The table covers 14 crystals of space group P-3m1. Their density, formation energy and mean nearest-neighbour distance were obtained from calculations with PET-MAD-S 1.6 in UPET. Unlike the other columns, the mean atomic mass does not come from the calculations but from the formula.

\begin{tabular}{lrrrr}
\hline
crystal & mean atomic mass (u) & density (g/cm³) & formation energy (eV/atom) & mean nearest-neighbour distance (Å) \\
\hline
YAl2Ge2 & 58 & 4.6 & -0.4969 & 2.620 \\
Nb4CN3 & 53 & 8.1 & -1.1814 & 2.198 \\
CaCd2Sb2 & 102 & 5.8 & -0.5892 & 2.946 \\
Zn3P2 & 52 & 5.2 & -0.1392 & 2.463 \\
Bi2Se & 166 & 8.7 & -0.2172 & 3.016 \\
Al2CuAg & 56 & 5.4 & 0.0536 & 2.493 \\
ZrCu2P2 & 56 & 6.0 & -0.7646 & 2.379 \\
Zr2SN2 & 49 & 5.5 & -2.0222 & 2.275 \\
LiCu3Si2 & 42 & 5.0 & 0.1733 & 2.398 \\
SrHfI2 & 130 & 7.3 & -0.5282 & 3.139 \\
La3CdHg2 & 155 & 8.6 & -0.5028 & 3.328 \\
Ti4Mo2CN & 51 & 6.4 & -0.7220 & 2.284 \\
HfTaAlC & 100 & 10.8 & -0.6919 & 2.372 \\
Zn3Te2Se & 88 & 6.7 & -0.3330 & 2.774 \\
\hline
\end{tabular}

- La3CdHg2 has the largest mean nearest-neighbour distance in the table (3.328 Å), and Nb4CN3 has the smallest mean nearest-neighbour distance (2.198 Å).
- Crystals with a higher mean atomic mass tend to have a larger mean nearest-neighbour distance as well.
- Compare Nb4CN3 and LiCu3Si2: mean atomic mass 53 u and 42 u, mean nearest-neighbour distance 2.198 Å and 2.398 Å. Despite the higher mean atomic mass, Nb4CN3 has the smaller mean nearest-neighbour distance.